For 17 crystals that contain scandium, the table gives the volumes per atom. These are calculated values, obtained with PBEsol in VASP. Only the mean atomic mass is not a calculated result. It is obtained from the chemical formula.

| crystal | structure | volume per atom (Å³) | mean atomic mass (u) |
|---|---|---|---|
| Ca2ScAsO6 | I4/m | 11.2 | 29.60 |
| YSc4BN6 | P3m1 | 13.4 | 30.30 |
| Sc2AlGaN4 | I4/mmm | 10.2 | 30.33 |
| ScNbO4 | P2_1 | 10.8 | 33.64 |
| Y3Sc4AlN8 | Pmmm | 12.1 | 36.60 |
| Y2Sc2GaN5 | I4/mmm | 12.3 | 40.75 |
| La2ScInO6 | Fm-3m | 13.5 | 53.36 |
| KScHf2O6 | I-42m | 12.4 | 53.70 |
| CsKScAgCl6 | P4/nmm | 26.9 | 53.75 |
| NaScI2N2 | P4/mbm | 28.4 | 58.29 |
| KScI2N2 | P4/mbm | 29.8 | 60.98 |
| Sc2V2CuPt | P4/mmm | 16.0 | 75.07 |
| ScZrHf2Si2Ge2 | Pm | 17.5 | 86.82 |
| La3ScAs4 | Pm-3m | 26.7 | 95.17 |
| ScTaGa2Ag2 | Pmc2_1 | 16.9 | 96.85 |
| Sc3AgIr2 | P-3m1 | 17.1 | 104.53 |
| LuScGaAu | F-43m | 19.9 | 121.65 |

On the whole, a larger volume per atom goes with a higher mean atomic mass, but not in every case. One exception is CsKScAgCl6, with a volume per atom of 26.9 Å³ and a mean atomic mass of 53.75 u, compared with ScTaGa2Ag2, with a volume per atom of 16.9 Å³ and a mean atomic mass of 96.85 u. Its volume per atom is larger, but its mean atomic mass is lower. In this table, KScI2N2 has the largest volume per atom, at 29.8 Å³, and Sc2AlGaN4 the smallest, at 10.2 Å³.